## Table of mean nearest-neighbour distance and formation energy for crystals of space group Pmc2_1

Calculations with PET-OMat-S in UPET yield the mean nearest-neighbour distance and formation energy for 6 crystals of space group Pmc2_1. These values make up the table.

```
crystal,mean nearest-neighbour distance (Å),formation energy (eV/atom)
CoNiGe2,2.3467,-0.263
ZrPdSi2,2.5348,-0.565
CoPdGe2,2.4026,-0.332
CoPtSiGe,2.3418,-0.459
TiPtSi2,2.5002,-0.580
Zr2SiC,2.3667,-0.463
```

Crystals with a larger mean nearest-neighbour distance tend to have a lower formation energy. One exception is CoNiGe2. Its mean nearest-neighbour distance of 2.3467 Å exceeds the 2.3418 Å of CoPtSiGe, but its formation energy (-0.263 eV/atom) is higher than that of CoPtSiGe (-0.459 eV/atom).

CoNiGe2 and CoPtSiGe match closely in mean nearest-neighbour distance, at 2.3467 Å and 2.3418 Å respectively. Their formation energies, -0.263 eV/atom and -0.459 eV/atom, do not. Among these crystals, CoNiGe2 reaches the highest formation energy. The crystal with the lowest formation energy is TiPtSi2. For the 3 crystals that contain germanium, the mean formation energy is -0.351 eV/atom. It is -0.536 eV/atom for all other crystals.